Table of ionisation energy, minimum direct gap and electron affinity for films with (110) faces

Below, the ionisation energy, minimum direct gap and electron affinity are listed for 12 films with (110) faces. These values were obtained from calculations with PBE+D3(BJ) in VASP 6.6.1. Structural relaxation had been carried out beforehand with PBEsol.

```
crystal       crystal structure                     film  ionisation energy (eV)  minimum direct gap (eV)  electron affinity (eV)
GeO2(110)                C222_1                   13.2 Å                    6.98                      0.7                   6.284
Na2BrCl(110)             P4/mmm                    8.7 Å                    6.53                      4.7                   1.870
KF(110)               rock salt                    3.8 Å                    5.81                      4.8                   0.999
CsRbCl2(110)             P4/mmm                    6.7 Å                    5.72                      4.6                   1.142
CdSe(110)           zinc blende                   12.9 Å                    5.65                      1.2                   4.452
ZnCdTe2(110)              I-42d                   11.1 Å                    5.16                      1.6                   3.609
BeO(110)               P4_2/mnm                   11.4 Å                    5.00                      2.2                   3.392
GaAs(110)           zinc blende                    8.0 Å                    4.93                      1.2                   3.952
CsI(110)              CsCl type                   15.9 Å                    4.92                      3.5                   1.410
InAs(110)                     –  11 Å, As at the surface                    4.83                      0.7                   4.149
GeSn(110)           zinc blende         10.8 Å, H-capped                    4.41                      0.6                   3.889
C(110)                  diamond         16.4 Å, H-capped                    2.98                      2.0                   1.002
```

A tendency can be seen for the electron affinity to be smaller where the minimum direct gap is larger. This does not hold for Na2BrCl(110) and C(110). The minimum direct gap of Na2BrCl(110) is larger (4.7 eV against 2.0 eV), but its electron affinity is larger, at 1.870 eV against 1.002 eV. The minimum direct gap is largest for KF(110) (4.8 eV) and smallest for GeSn(110) (0.6 eV).